Below you'll find maximum shift of a host atom and gap between filled and empty levels for 15 point defects in crystals that contain aluminium. These are calculated values. I used VASP with r2SCAN.

| crystal | crystal structure | defect | max. shift of a host atom (Å) | gap between filled and empty levels (eV) |
|---|---|---|---|---|
| Al2Ru | I4/mmm | H interstitial, cell of 28 atoms | 0.20 | 0.0 |
| AlGaBAs3 | P3m1 | Ga vacancy, cell of 23 atoms | 0.26 | 0.0 |
| GaAlAs2 | P3m1 | Ga-on-As antisite (site 6 of 8), cell of 48 atoms | 0.11 | 0.0 |
| Al4SbAs2P | P3m1 | As vacancy (site 1 of 2), cell of 31 atoms | 1.03 | 0.0 |
| Al3AsP2 | Imm2 | P interstitial, cell of 31 atoms | 1.01 | 0.0 |
| AlGa5As6 | Pm | Li interstitial, cell of 25 atoms | 0.08 | 0.0 |
| Al3In3Sb4As2 | P3m1 | Al-on-In antisite (site 1 of 3), cell of 48 atoms | 0.16 | 0.1 |
| AlAs | zinc blende | As-on-Al antisite, cell of 54 atoms | 0.13 | 0.4 |
| Al3Ga5As8 | P3m1 | As-on-Ga antisite (site 2 of 5), cell of 48 atoms | 0.20 | 0.5 |
| AlIn4As4P | Cm | Al-on-In antisite (site 2 of 4), cell of 30 atoms | 0.15 | 0.7 |
| Al3Ga2Sb4P | R3m | Sb-on-Al antisite (next to 3 P and 1 Sb), cell of 30 atoms | 0.33 | 0.7 |
| Al4Bi2O9 | Pbam | O vacancy (site 3 of 4), cell of 29 atoms | 0.42 | 1.9 |
| ScAl3N4 | Pm-3m | Sc-on-Al antisite, cell of 32 atoms | 0.09 | 1.9 |
| Sc2AlInO6 | R3 | O vacancy (site 2 of 2), cell of 39 atoms | 0.31 | 2.1 |
| Sc2Al3InN6 | Cm | In-on-Al antisite (site 2 of 3), cell of 36 atoms | 0.20 | 2.3 |

I looked for a relation between gap between filled and empty levels and maximum shift of a host atom. In this table there isn't a clear one. The mean maximum shift of a host atom is 0.63 Å for the 4 crystals that contain phosphorus. For all others it is 0.20 Å.